# Aluminium-doped crystals: change in volume per atom, distance to the site's neighbours and substitution energy

Using r2SCAN+D3(BJ) in the unnamed code, we obtained the change in volume per atom, distance to the site's neighbours and substitution energy of 14 aluminium-doped crystals. The table shows them.

| crystal | crystal structure | defect | change in volume (%) | mean distance to neighbours (Å) | substitution energy (eV) |
|---|---|---|---|---|---|
| GaInO3 | P6_3/mmc | Al-doped, cell of 40 atoms | -2.28 | 1.982 | -2.812 |
| Te6Br2O11 | Cmcm | Al-doped, cell of 38 atoms | -0.76 | 1.777 | -2.470 |
| Mg3Zn5O8 | Cm | Al-doped, cell of 32 atoms | 0.07 | 1.792 | -2.403 |
| As2Te3 | C2/m | Al-doped, cell of 30 atoms | 0.24 | 2.701 | -0.790 |
| ZrSnTe4 | P-3m1 | Al-doped, cell of 24 atoms | -1.88 | 2.801 | -0.507 |
| Mg2Ga3Ru | R-3m | Al-doped, cell of 24 atoms | 0.03 | 2.797 | -0.090 |
| Ge3Sn | Pmn2_1 | Al-doped, cell of 32 atoms | -1.49 | 2.464 | -0.064 |
| Ti2SiGe | Pmmm | Al-doped, −1.2% biaxial strain in the (100) plane, cell of 32 atoms | 0.39 | 2.744 | 0.108 |
| Nb2GaC | P6_3/mmc | Al-doped, cell of 32 atoms | 0.06 | 2.969 | 0.117 |
| SiS2 | Ibam | Al-doped, cell of 48 atoms | -0.01 | 2.244 | 0.301 |
| Si3N4 | I-43d | Al-doped, cell of 56 atoms | 0.77 | 1.846 | 1.257 |
| Ru2B3 | P6_3/mmc | Al-doped, cell of 40 atoms | 2.41 | 2.315 | 1.574 |
| WSe2 | P6_3/mmc | Al-doped, cell of 24 atoms | 1.47 | 2.528 | 2.597 |
| WMoTe2S2 | Cm | Al-doped, cell of 36 atoms | 0.41 | 2.654 | 2.724 |

The highest substitution energy in the table belongs to Al-doped WMoTe2S2 (2.724 eV). The lowest substitution energy belongs to Al-doped GaInO3 (-2.812 eV). Crystals with a larger change in volume per atom tend to have a higher substitution energy. Al-doped Mg3Zn5O8 and Al-doped Ge3Sn go against this trend. The change in volume per atom of Al-doped Mg3Zn5O8 is larger (0.07 % against -1.49 %). Yet its substitution energy is lower: -2.403 eV against -0.064 eV. Another exception involves Al-doped As2Te3 and Al-doped SiS2. Al-doped As2Te3 has the larger change in volume per atom, with 0.24 % compared with -0.01 % for Al-doped SiS2. Even so, its substitution energy of -0.790 eV is lower than the 0.301 eV of Al-doped SiS2. The mean substitution energy is -2.562 eV among the 3 crystals that contain oxygen and 0.657 eV among the remaining ones. Neutral defects are assumed throughout. Energies refer to the pure elements as the source and sink of atoms.